## Table of density and lattice parameter a for crystals of the ReO3 type

The values in this table are density and lattice parameter a for 12 crystals of the ReO3 type, calculated in VASP 6.6.1 at the PBE level. Unlike the other columns, the mean atomic mass does not depend on the calculations. It is given by the formula.

<table>
<tr><th>crystal</th><th>density (g/cm³)</th><th>a (Å)</th><th>mean atomic mass (u)</th></tr>
<tr><td>Ta3N</td><td>12.5</td><td>4.200</td><td>139.2</td></tr>
<tr><td>Mo3Si</td><td>5.6</td><td>4.547</td><td>79.0</td></tr>
<tr><td>LiSb3</td><td>4.9</td><td>5.009</td><td>93.1</td></tr>
<tr><td>BiTe3</td><td>4.4</td><td>6.045</td><td>147.9</td></tr>
<tr><td>Sc3Ir</td><td>4.1</td><td>5.108</td><td>81.8</td></tr>
<tr><td>AsSe3</td><td>3.9</td><td>5.096</td><td>78.0</td></tr>
<tr><td>HfSi3</td><td>3.3</td><td>5.108</td><td>65.7</td></tr>
<tr><td>MoP3</td><td>3.0</td><td>4.697</td><td>47.2</td></tr>
<tr><td>Cs3N</td><td>2.9</td><td>6.199</td><td>103.2</td></tr>
<tr><td>SbS3</td><td>2.8</td><td>5.067</td><td>54.5</td></tr>
<tr><td>Si3As</td><td>2.3</td><td>4.879</td><td>39.8</td></tr>
<tr><td>Si3Cl</td><td>1.7</td><td>4.884</td><td>29.9</td></tr>
</table>

In most cases, a crystal whose mean atomic mass is higher also has a density that is higher. Cs3N and Mo3Si are a case where the trend breaks. Although Cs3N has the higher mean atomic mass, at 103.2 u versus 79.0 u, its density is lower, at 2.9 g/cm³ versus 5.6 g/cm³. Although Cs3N has the heavier atoms, it is less dense than Mo3Si. This comes down to volume. Each atom in Cs3N occupies 59.54 Å³, compared with 23.50 Å³ in Mo3Si, and the larger volume more than offsets the higher mass. Looking at the density, the range runs from 1.7 g/cm³ for Si3Cl up to 12.5 g/cm³ for Ta3N. One thing to be aware of is that PBE tends to overestimate volumes slightly, and so to underestimate densities slightly.